Each row of the table is one of 7 films with (111) faces, with its electron affinity and minimum direct gap as obtained from HSE06@PBE calculations in GPAW. The crystal structures used here were relaxed beforehand with r2SCAN.

| crystal | crystal structure | film | electron affinity (eV) | minimum direct gap (eV) |
|---|---|---|---|---|
| C(111) | diamond | 22.6 Å, H-capped | 0.73 | 3.181 |
| Li2O(111) | antifluorite | 13.2 Å | 0.89 | 4.323 |
| CaF2(111) | fluorite | 12.6 Å | 1.08 | 8.995 |
| Cs2SnCl6(111) | Fm-3m | 17.9 Å | 3.65 | 4.138 |
| Cs2SeBr6(111) | Fm-3m | 12.3 Å | 3.93 | 2.924 |
| Rb2PtI6(111) | Fm-3m | 6.4 Å | 4.42 | 1.765 |
| Cs2PtI6(111) | Fm-3m | 13.0 Å | 4.49 | 1.562 |

In this table, a larger electron affinity mostly goes along with a smaller minimum direct gap. C(111) and CaF2(111) are one counterexample. The electron affinity of CaF2(111) (1.08 eV) is larger than that of C(111) (0.73 eV), but the minimum direct gap of CaF2(111) (8.995 eV) is larger than that of C(111) (3.181 eV). The two ends of the electron affinity column are Cs2PtI6(111), whose value of 4.49 eV is the largest, and C(111), whose value of 0.73 eV is the smallest. Among the crystals, 3 contain caesium. Their mean electron affinity is 4.02 eV, compared with 1.78 eV for the remaining ones.